Table of ionisation energy, electron affinity and surface energy for films that contain germanium

The table below lists the ionisation energy, electron affinity and surface energy of 8 films that contain germanium, all calculated with PBEsol in VASP 6.6.1.

```
crystal           crystal structure    film  ionisation energy (eV)  electron affinity (eV)  surface energy (J/m²)
Ge2TeS(11-20)                   R3m   4.0 Å                    4.93                     4.0                    0.2
MgGeO3(100)                    Pnma   5.1 Å                    6.20                     4.1                    1.3
Ge4SnTe3Se2(010)                 Cm   6.2 Å                    4.75                     4.3                    0.4
ScGe2SbTe5(010)                  Cm   8.9 Å                    4.67                     4.4                    0.3
GeSe2(010)                     Fdd2  21.6 Å                    5.86                     4.5                    0.3
ZnGeN2(11-20)                  P3m1   9.5 Å                    5.11                     5.0                    1.2
SiGeO4(100)                    Cmmm   9.1 Å                    7.80                     5.3                    1.4
GeSnO4(010)                    Cmmm  13.1 Å                    7.47                     6.5                    1.1
```

The surface energy spans the range from 0.2 J/m² for Ge2TeS(11-20) to 1.4 J/m² for SiGeO4(100). The surface energy and the ionisation energy broadly move together here. Where the surface energy is higher, the ionisation energy is mostly higher too. Compare Ge4SnTe3Se2(010) with GeSe2(010). Although Ge4SnTe3Se2(010) has a higher surface energy (0.4 J/m² versus 0.3 J/m²), its ionisation energy is lower (4.75 eV versus 5.86 eV).